**Calculated band gap, effective electron mass and effective hole mass of crystals that contain barium**

Below are calculated values for 13 crystals that contain barium. The table gives the band gap, effective electron mass and effective hole mass, computed with PBE in VASP. The crystal structures were relaxed beforehand with another method, PBEsol. The calculations give no answer on whether all these crystals can be made. Some of them are only hypothetical.

```
crystal	band gap (eV)	electron mass (mₑ)	hole mass (mₑ)
BaCaMg4Bi4 (P2/m)	0.45	0.048	0.10
BaTiSO2 (P4/mmm)	0.55	0.352	0.58
BaSrHf2O6 (Amm2)	2.89	0.579	0.90
BaZrAl2O6 (R32)	3.11	1.051	1.06
BaZrGa2O6 (P4/mmm)	1.60	0.629	1.10
Ba3Hf2SnO9 (P-3m1)	4.33	0.713	1.13
Ba3Hf2TiO9 (P-3m1)	2.63	0.683	1.17
Ba3ZrHf2O9 (P-3m1)	3.44	0.475	1.19
Ba2SnO4 (Pnma)	2.94	0.401	1.34
Ba5Ta2Nb2O15 (P-3m1)	3.22	0.845	1.46
Ba3Sr2Ta2Nb2O15 (P3m1)	3.18	0.796	1.47
BaF2 (Pnma)	7.15	0.780	2.27
BaGeO3 (P6_3/mmc)	3.66	0.361	2.29
```

In general, a larger band gap goes with a larger effective hole mass. Compare Ba3Hf2SnO9 with Ba3Sr2Ta2Nb2O15. The band gap is 4.33 eV for Ba3Hf2SnO9 and 3.18 eV for Ba3Sr2Ta2Nb2O15. The effective hole mass is 1.13 mₑ for Ba3Hf2SnO9 and 1.47 mₑ for Ba3Sr2Ta2Nb2O15, so it is smaller for the crystal with the larger band gap. Of all crystals in the table, BaGeO3 has the largest effective hole mass and BaCaMg4Bi4 the smallest.